The 9 point defects in crystals that contain aluminium in the following table were each treated with PBEsol in the unnamed plane-wave code, and the table shows the calculated substitution energy, maximum atomic spin moment, change in volume per atom and maximum gap near the Fermi level.

\begin{tabular}{lrrrrrr}
\hline
crystal & crystal structure & defect & substitution energy (eV) & max. spin moment of an atom (μB) & change in volume (\%) & max. gap near the Fermi level (eV) \\
\hline
AlHO2 & Pa-3 & P-doped, cell of 32 atoms & 9.007 & 0.158 & 12.164 & 2.252 \\
Al2SiGeO7 & Cm & Sb-doped, cell of 44 atoms & 6.922 & 0.162 & 1.471 & 1.609 \\
SrAlGaS4 & P4/nbm & Sn-doped, cell of 28 atoms & 3.312 & 0.176 & 1.298 & 2.014 \\
AlGaO3 & R-3 & Hg-doped, cell of 40 atoms & 6.340 & 0.183 & 2.761 & 2.851 \\
TiAl2O5 & Cmcm & Zn-doped, cell of 48 atoms & 6.084 & 0.208 & 1.202 & 2.824 \\
AlN & zinc blende & C-doped, cell of 54 atoms & 5.074 & 0.328 & 0.691 & 2.394 \\
CaAl2O4 & P2\_1/m & Sc-doped, cell of 28 atoms & 1.727 & 0.493 & -1.295 & 4.348 \\
ScAl3O6 & R3 & N-doped, cell of 40 atoms & 5.374 & 0.547 & 0.606 & 3.688 \\
Al2O3 & R-3c & Ag-doped, cell of 70 atoms & 9.451 & 0.748 & 1.540 & 3.982 \\
\hline
\end{tabular}

The substitution energy and the change in volume per atom broadly move together. A crystal with a higher substitution energy will usually have a larger change in volume per atom, though not always. N-doped ScAl3O6 and Sn-doped SrAlGaS4 go against this tendency. The substitution energy is higher for N-doped ScAl3O6 (5.374 eV) than for Sn-doped SrAlGaS4 (3.312 eV), whereas the change in volume per atom of N-doped ScAl3O6, 0.606 %, is smaller than that of Sn-doped SrAlGaS4, 1.298 %. The highest substitution energy here is that of Ag-doped Al2O3, 9.451 eV, and the lowest is found for Sc-doped CaAl2O4, 1.727 eV. The defect energies are for neutral defects, with atoms exchanged with the pure elements.